Mean nearest-neighbour distance and surface energy of films with (010) faces that contain molybdenum

For 11 films with (010) faces that contain molybdenum I computed mean nearest-neighbour distance and surface energy at the EAM level in LAMMPS 22 Jul 2025. The table gives the values.

\begin{tabular}{lrrrr}
\hline
crystal & crystal structure & film & mean nearest-neighbour distance (Å) & surface energy (J/m²) \\
\hline
FeMo(010) & Cmme & 4.2 Å & 2.53 & 1.773 \\
WMo(010) & Cmmm & 4.5 Å & 2.70 & 2.356 \\
TaW2Mo3(010) & Cmm2 & 4.5 Å & 2.70 & 2.259 \\
TiMo4(010) & Fmmm & 4.5 Å & 2.71 & 1.998 \\
WMo4(010) & Fmmm & 8.9 Å & 2.71 & 2.244 \\
Pt2Mo(010) & Immm & 9.8 Å & 2.71 & 2.185 \\
W3Mo2(010) & Fmmm & 8.9 Å & 2.72 & 2.404 \\
W2Mo(010) & Fmmm & 11.3 Å & 2.72 & 2.432 \\
Ta2WMo2(010) & Cm & 9.1 Å & 2.73 & 2.196 \\
TaMo(010) & Cmmm & 9.2 Å & 2.74 & 2.153 \\
TiMo(010) & Cmmm & 11.6 Å & 2.76 & 1.757 \\
\hline
\end{tabular}

The surface energy and the mean nearest-neighbour distance do not appear to be related in any clear way here.